**Sheets that contain vanadium compared by mean nearest-neighbour distance and maximum atomic spin moment**

The values of mean nearest-neighbour distance and maximum atomic spin moment in this table are calculated, not measured. They come from PBE runs in GPAW for 8 sheets that contain vanadium.

| crystal | mean nearest-neighbour distance (Å) | max. spin moment of an atom (μB) |
|---|---|---|
| Zr2VSe6 | 2.61 | 1.172 |
| VPt2Se6 | 2.53 | 1.208 |
| VTeS | 2.48 | 1.139 |
| Nb3VSe4S4 | 2.48 | 1.303 |
| TaVSe2S2 | 2.46 | 1.173 |
| V2Se3S | 2.44 | 0.808 |
| NbV3Se4S4 | 2.43 | 0.913 |
| VMoS4 | 2.38 | 0.594 |

A larger maximum atomic spin moment usually goes with a larger mean nearest-neighbour distance here. This is a tendency, not a strict rule. Compare Nb3VSe4S4 with Zr2VSe6. The maximum atomic spin moment of Nb3VSe4S4 is larger, at 1.303 μB versus 1.172 μB. Its mean nearest-neighbour distance, at 2.48 Å versus 2.61 Å, is smaller all the same.